Calculated minimum direct gap, electron affinity and ionisation energy of films that contain tungsten

The table lists the minimum direct gap, electron affinity and ionisation energy of 6 films that contain tungsten, calculated with r2SCAN in VASP. Before these calculations, all structures were relaxed with PBE.

| crystal | crystal structure | film | minimum direct gap (eV) | electron affinity (eV) | ionisation energy (eV) |
|---|---|---|---|---|---|
| Sr2MgWO6(100) | I4/m | 8.4 Å | 2.1 | 3.4 | 5.5 |
| La2WO6(11-20) | R-3 | 12.8 Å | 3.3 | 2.7 | 6.0 |
| Zr2WO6(010) | – | 8 Å, W at the surface | 1.9 | 4.0 | 5.9 |
| WSiC2(11-20) | R3m | 6.2 Å | 0.4 | 4.6 | 4.7 |
| TiWO4(001) | P2_1/c | 5.0 Å | 0.6 | 4.4 | 5.0 |
| ZnWO4(001) | P2/c | 10.0 Å | 3.7 | 4.6 | 8.1 |

Where the ionisation energy is higher, the minimum direct gap is usually larger too. Zr2WO6(010) and Sr2MgWO6(100) do not follow this: Zr2WO6(010) has the higher ionisation energy (5.9 eV against 5.5 eV), but its minimum direct gap is smaller (1.9 eV against 2.1 eV). ZnWO4(001) has the largest minimum direct gap in the table (3.7 eV), and WSiC2(11-20) has the smallest minimum direct gap (0.4 eV).